Computed maximum shift of a host atom and outward shift of the neighbours of silicon vacancies in crystals that contain carbon

We calculated the maximum shift of a host atom and outward shift of the neighbours of 12 silicon vacancies in crystals that contain carbon with r2SCAN, using VASP 6.6.1, and collected the results in the table below.

```
crystal   crystal structure                                       defect  max. shift of a host atom (Å)  mean outward shift of neighbours (Å)
NbSiC2                  R3m                 Si vacancy, cell of 27 atoms                            0.4                                 0.367
TaSiC2                  R3m                 Si vacancy, cell of 27 atoms                            0.4                                 0.361
Si4GeC                 P3m1   Si vacancy (site 3 of 4), cell of 23 atoms                            0.5                                 0.273
SnGeSiC                P3m1   Si vacancy (next to 1 C), cell of 31 atoms                            0.2                                 0.239
Si11C                    Pm  Si vacancy (site 8 of 11), cell of 23 atoms                            0.7                                 0.234
MoSiC2                 P3m1   Si vacancy (site 1 of 2), cell of 31 atoms                            0.2                                 0.230
Si3Ge3C2               P3m1   Si vacancy (site 1 of 3), cell of 31 atoms                            0.2                                 0.104
Si6GeC5                P31m   Si vacancy (site 1 of 3), cell of 35 atoms                            1.8                                 0.060
Si3C                   P3m1   Si vacancy (site 8 of 9), cell of 35 atoms                            2.1                                -0.043
Si7C                  P-4m2   Si vacancy (site 2 of 4), cell of 31 atoms                            0.1                                -0.102
Si5C3                 P-43m  Si vacancy (next to 4 Si), cell of 31 atoms                            0.1                                -0.115
Si5C                  P-6m2   Si vacancy (site 4 of 5), cell of 35 atoms                            0.4                                -0.422
```

For this set of crystals, knowing the maximum shift of a host atom tells us little about the outward shift of the neighbours. Looking at the outward shift of the neighbours, the Si vacancy in NbSiC2 comes out on top with 0.367 Å, and the Si vacancy in Si5C comes last with -0.422 Å.